For 10 point defects in crystals that contain platinum, the density of states near the Fermi level, change in volume per atom, distance to the site's neighbours and maximum atomic spin moment were calculated with PBEsol in the unnamed plane-wave code and collected in the table below.

| crystal | crystal structure | defect | DOS within 0.4 eV of the Fermi level (states/eV per atom) | change in volume (%) | mean distance to neighbours (Å) | max. spin moment of an atom (μB) |
|---|---|---|---|---|---|---|
| MnPt5P | P4/mmm | Co-doped, cell of 28 atoms | 0.546 | -1.278 | 2.27 | 3.9 |
| TiPt3 | Cu3Au type | Mn-doped, cell of 32 atoms | 0.605 | -0.652 | 2.72 | 2.5 |
| MnPt | P4/mmm | Co-doped, cell of 32 atoms | 0.661 | -0.515 | 2.68 | 3.4 |
| Fe3Ni8Pt | Pmmm | 3.12% Co | 0.865 | 0.053 | 2.47 | 2.9 |
| MnPt3 | Cu3Au type | 25% Co | 1.001 | -0.626 | 2.72 | 3.8 |
| MnPt7 | Fm-3m | Fe-doped, cell of 32 atoms | 1.109 | -0.191 | 2.74 | 3.9 |
| CoPt | P4/mmm | 6.25% Ir | 1.203 | -0.155 | 2.62 | 1.9 |
| Ni3Pt2Ru | C2/m | 16.7% Cu | 1.464 | 0.418 | 2.63 | 0.3 |
| Ni3Pt | Cu3Au type | Fe-doped, cell of 32 atoms | 1.466 | 0.230 | 2.54 | 2.9 |
| Ni7Pt | C2/m | 3.57% Pd | 1.492 | 1.267 | 2.56 | 0.8 |

The table showed a tendency for crystals of larger change in volume per atom to have a higher density of states near the Fermi level. An exception was Fe3Ni8Pt with 3.12% Co: its change in volume per atom of 0.053 % was larger than the -0.191 % of Fe-doped MnPt7, yet its density of states near the Fermi level, 0.865 states/eV per atom, was lower than that of Fe-doped MnPt7, 1.109 states/eV per atom.